### Work function and density of states near the Fermi level of selected films with (110) faces

The table lists the work function and density of states near the Fermi level of 12 films with (110) faces, calculated with PBE in GPAW 26.7.0.

| crystal | crystal structure | film | work function (eV) | DOS within 0.2 eV of the Fermi level (states/eV per atom) |
|---|---|---|---|---|
| AgSe(110) | zinc blende | 8.4 Å | 5.7 | 0.908 |
| TaW(110) | CsCl type | 11.5 Å | 4.8 | 0.827 |
| TaAlNiRu(110) | P4mm | 8.6 Å | 4.4 | 0.757 |
| HfRu(110) | CsCl type | 6.9 Å | 4.4 | 0.671 |
| Ta2NbRu3(110) | P4/mmm | 8.7 Å | 4.5 | 0.631 |
| Nb3Al8(110) | C2/m | 3.5 Å | 4.2 | 0.573 |
| AgPb(110) | CsCl type | 10.3 Å | 4.0 | 0.519 |
| NbC(110) | zinc blende | 13.7 Å | 3.9 | 0.468 |
| HfTi2N3(110) | I4/mmm | 6.5 Å | 2.6 | 0.371 |
| HfC(110) | rock salt | 11.5 Å | 3.7 | 0.356 |
| MgAu(110) | CsCl type | 9.3 Å | 4.1 | 0.345 |
| Ge(110) | Ia-3 | 10.0 Å, H-capped | 4.3 | 0.024 |

The extremes of density of states near the Fermi level are AgSe(110) with 0.908 states/eV per atom and Ge(110) with 0.024 states/eV per atom. The work function and the density of states near the Fermi level tend to rise together. Compare Ge(110) with NbC(110): the work function is 4.3 eV and 3.9 eV respectively, so Ge(110) has the larger work function, yet its density of states near the Fermi level is lower (0.024 states/eV per atom against 0.468 states/eV per atom). Averaged over the 3 crystals that contain tantalum, the density of states near the Fermi level is 0.738 states/eV per atom, against 0.471 states/eV per atom for the rest.